# Work function and surface energy of films that contain tin

Here we have calculated the work function and surface energy for 8 films that contain tin, using PBE as the method and SIESTA as the program, and collected the results in a table.

```
crystal            crystal structure    film  work function (eV)  surface energy (J/m²)
Ba4CdHgSn2(10-10)               R-3m   8.7 Å                1.75                   0.70
LaCu2Sn2(100)                 P4/nmm   6.8 Å                3.73                   1.05
CdCu2Sn(11-20)                 P-6m2   4.2 Å                4.03                   0.90
CdAg2Sn(010)                  P2_1/m   7.2 Å                4.15                   0.61
CuSn(10-10)                NiAs type  10.9 Å                4.17                   0.92
Ni3Sn(0001)                 P6_3/mmc  10.6 Å                4.45                   1.64
NiCu2Sn(001)                    Cmcm   6.5 Å                4.46                   1.24
HfSn3O8(010)                    Cmmm   3.4 Å                5.94                   1.65
```

There is a clear trend between the work function and the surface energy. On the whole, the crystals with a larger work function also show a higher surface energy. The comparison of CdAg2Sn(010) with LaCu2Sn2(100) goes against the trend. Although CdAg2Sn(010) has the larger work function of the two, 4.15 eV rather than 3.73 eV, its surface energy is lower: 0.61 J/m² against 1.05 J/m².

Of all the crystals listed, HfSn3O8(010) has the highest surface energy (1.65 J/m²) and CdAg2Sn(010) the lowest (0.61 J/m²). It can also help to split the table into groups. The 3 crystals that contain cadmium have a mean surface energy of 0.74 J/m², while the rest have a mean of 1.30 J/m².